### Crystals of three elements: calculated bulk modulus and longitudinal speed of sound

Calculated values of the bulk modulus and longitudinal speed of sound for 7 crystals of three elements are summarized below. The calculations used PBE as implemented in GPAW.

| crystal | structure | bulk modulus (GPa) | longitudinal speed of sound (km/s) |
|---|---|---|---|
| ZrPtSi | half-Heusler | 154.7 | 5.13 |
| Ga4As3P | P-43m | 66.3 | 5.06 |
| Pb4SeS3 | Pm-3m | 50.0 | 3.43 |
| Zn2TeSe | R3m | 49.7 | 3.94 |
| Mg8SiSn3 | Pm-3m | 43.8 | 5.03 |
| AlInF6 | R-3 | 27.7 | 4.28 |
| Ga2Te2S | Cc | 25.4 | 3.04 |

- Of all entries, ZrPtSi shows the highest bulk modulus and Ga2Te2S the lowest, at 154.7 GPa and 25.4 GPa respectively.
- In general, the bulk modulus is higher where the longitudinal speed of sound is higher, with some exceptions.
- Compared with Pb4SeS3, Mg8SiSn3 has a higher longitudinal speed of sound (5.03 km/s versus 3.43 km/s) but a bulk modulus that is lower (43.8 GPa versus 50.0 GPa), contrary to the general tendency.
- The longitudinal speed of sound hardly distinguishes ZrPtSi from Ga4As3P, with 5.13 km/s and 5.06 km/s. Their bulk moduli, however, are 154.7 GPa and 66.3 GPa.